Below are the heat capacity at 300 K and mean nearest-neighbour distance of 11 crystals that contain mercury. None of these numbers are measured. They come from PBEsol calculations done in Quantum ESPRESSO.

| crystal | structure | isobaric heat capacity at 300 K (J/(K·mol of atoms)) | mean nearest-neighbour distance (Å) |
|---|---|---|---|
| HgCdTe2 | R3m | 24.49 | 2.8194 |
| Ba2Hg | I4/mmm | 25.82 | 3.5080 |
| LaHg | CsCl type | 25.98 | 3.3225 |
| HgS | wurtzite | 23.52 | 2.5449 |
| CdHgTeSe | Pmm2 | 24.34 | 2.7016 |
| CdHgS2 | Cm | 23.34 | 2.5300 |
| HgAs2O6 | P-31m | 18.26 | 1.9191 |
| SrHg | CsCl type | 26.00 | 3.3950 |
| CaHg | CsCl type | 25.55 | 3.2190 |
| HgF2 | fluorite | 24.68 | 2.4014 |
| YHg | CsCl type | 25.73 | 3.1749 |

At the top end of the heat capacity at 300 K column sits SrHg with 26.00 J/(K·mol of atoms). At the bottom end sits HgAs2O6 with 18.26 J/(K·mol of atoms). In most cases, a crystal whose mean nearest-neighbour distance is larger also has a heat capacity at 300 K that is higher. HgS goes against this. Its mean nearest-neighbour distance is larger than that of HgF2 (2.5449 Å against 2.4014 Å), yet its heat capacity at 300 K is lower (23.52 J/(K·mol of atoms) against 24.68 J/(K·mol of atoms)).